## Calculated band gaps of crystals of space group I-4m2

Given: the band gaps of 6 crystals of space group I-4m2, as calculated with r2SCAN in VASP. The mean atomic mass is not a calculated result. It follows from the formula.

\begin{tabular}{lrr}
\hline
crystal & band gap (eV) & mean atomic mass (u) \\
\hline
InAs & 0.0 & 94.87 \\
GaAs & 0.2 & 72.32 \\
CdS & 0.9 & 72.23 \\
GaB2As3 & 0.8 & 52.68 \\
GaP & 1.6 & 50.35 \\
GaN & 2.0 & 41.87 \\
\hline
\end{tabular}

As a tendency, the band gap is smaller where the mean atomic mass is higher. An exception: CdS has a higher mean atomic mass than GaB2As3 (72.23 u against 52.68 u), and still its band gap of 0.9 eV is larger than that of GaB2As3, 0.8 eV.

Across GaN 2.0 eV, GaP 1.6 eV, GaAs 0.2 eV, where one element moves down its group, the band gap drops step by step. The 3 crystals that contain arsenic have a mean band gap of 0.3 eV, the others one of 1.5 eV. At 2.0 eV, the band gap of GaN is the largest. At 0.0 eV, that of InAs is the smallest.